**Arsenic-doped crystals that contain carbon: substitution energy, distance to the site's neighbours and change in volume per atom**

Here we look at 13 arsenic-doped crystals that contain carbon. The table shows their substitution energy, distance to the site's neighbours and change in volume per atom. We calculated these values with PBE, using VASP.

| crystal | crystal structure | defect | substitution energy (eV) | mean distance to neighbours (Å) | change in volume (%) |
|---|---|---|---|---|---|
| Ti2CN | I4_1/amd | As-doped, cell of 32 atoms | 5.0 | 2.351 | 4.86 |
| Si7C | P-43m | As-doped, cell of 32 atoms | -1.5 | 2.501 | 4.00 |
| Si3Ge2Sn2C3 | P3m1 | As-doped, cell of 30 atoms | 1.4 | 2.099 | -0.87 |
| WSi2C3 | P3m1 | As-doped, cell of 48 atoms | 2.9 | 2.215 | 2.77 |
| TiAl3C3 | P6_3/mmc | As-doped, cell of 42 atoms | 0.8 | 2.425 | 3.36 |
| MoSiC2 | P6_3mc | As-doped, cell of 32 atoms | -0.3 | 2.471 | 3.52 |
| C | diamond | As-doped, cell of 54 atoms | 10.1 | 1.786 | 4.05 |
| Si5C | P3m1 | As-doped, cell of 24 atoms | 0.2 | 2.379 | 0.12 |
| Si4SnC5 | R3m | As-doped, cell of 30 atoms | 2.5 | 2.284 | 4.71 |
| SiC | R-3m | As-doped, cell of 28 atoms | 1.9 | 1.995 | 0.41 |
| Ti2CS | P6_3/mmc | As-doped, cell of 32 atoms | 2.0 | 2.406 | 4.21 |
| Si3C | R3m | As-doped, cell of 28 atoms | 1.0 | 2.421 | 3.30 |
| Al2CS | R3m | As-doped, −2% biaxial strain in the (0001) plane, cell of 28 atoms | 0.5 | 2.361 | 1.23 |

The distance to the site's neighbours and the substitution energy tend to move in opposite directions. Where the distance to the site's neighbours is larger, the substitution energy is usually lower. A few crystals may not follow this. Be careful with this trend. For As-doped Ti2CN, the distance to the site's neighbours is 2.351 Å and the substitution energy is 5.0 eV. For As-doped SiC, the distance to the site's neighbours is 1.995 Å and the substitution energy is 1.9 eV. Here the larger distance to the site's neighbours comes with a substitution energy that is higher. The distance to the site's neighbours hardly differs between As-doped Ti2CN (2.351 Å) and As-doped Si5C (2.379 Å). The substitution energy differs clearly: 5.0 eV for As-doped Ti2CN, 0.2 eV for As-doped Si5C. All defects here are neutral. Their energies assume that atoms are exchanged with the pure elements.